Volume per atom, shear modulus and elastic constant C13 for a set of crystals of three elements

Listed below are the volume per atom, shear modulus and elastic constant C13 of 14 crystals of three elements, as calculated in SIESTA 5.4.2 with RPBE. Whereas the other quantities were calculated, the mean atomic mass is fixed by the chemical formula.

\begin{tabular}{lrrrr}
\hline
crystal & volume per atom (Å³) & shear modulus (GPa) & C13 (GPa) & mean atomic mass (u) \\
\hline
B2PN (P3m1) & 9.0 & 181.1 & 48.3 & 17 \\
Hf2SN2 (P6\_3/mmc) & 14.6 & 69.3 & 96.0 & 83 \\
LaSc3O6 (R3) & 13.3 & 65.9 & 79.7 & 37 \\
ScInO3 (R32) & 13.0 & 62.5 & 93.0 & 42 \\
SiGe2Sn (P-4m2) & 27.0 & 37.2 & 32.5 & 73 \\
CdGeN2 (P3m1) & 14.8 & 37.0 & 59.2 & 53 \\
CdPb2S3 (P-3m1) & 26.0 & 23.4 & 39.6 & 104 \\
BaAgBi (P6\_3/mmc) & 35.7 & 21.0 & 15.4 & 151 \\
BaAuBi (P6\_3/mmc) & 35.1 & 20.5 & 15.1 & 181 \\
Mg2SeS (P-4m2) & 26.1 & 19.6 & 39.4 & 40 \\
MgSnAs2 (R3m) & 30.2 & 17.4 & 19.6 & 73 \\
Mg2TeS (R3m) & 29.8 & 15.1 & 22.9 & 52 \\
CaPdBr6 (R-3) & 31.0 & 8.0 & 19.4 & 78 \\
NbGe2Sn (P-4m2) & 29.5 & 6.2 & 45.8 & 89 \\
\hline
\end{tabular}

- Crystals with a larger volume per atom tend to have a lower elastic constant C13, although the relation is not strict.
- Hf2SN2 departs from this tendency: its volume per atom is larger than that of B2PN (14.6 Å³ against 9.0 Å³), yet its elastic constant C13 is higher (96.0 GPa against 48.3 GPa).
- The 3 crystals that contain nitrogen have a mean elastic constant C13 of 67.8 GPa, against 38.4 GPa for the remaining crystals.
- Of the crystals in the table, Hf2SN2 has the highest elastic constant C13 (96.0 GPa) and BaAuBi the lowest (15.1 GPa).
- Although the volume per atom of Hf2SN2 (14.6 Å³) is close to that of CdGeN2 (14.8 Å³), the two differ markedly in elastic constant C13, with 96.0 GPa and 59.2 GPa.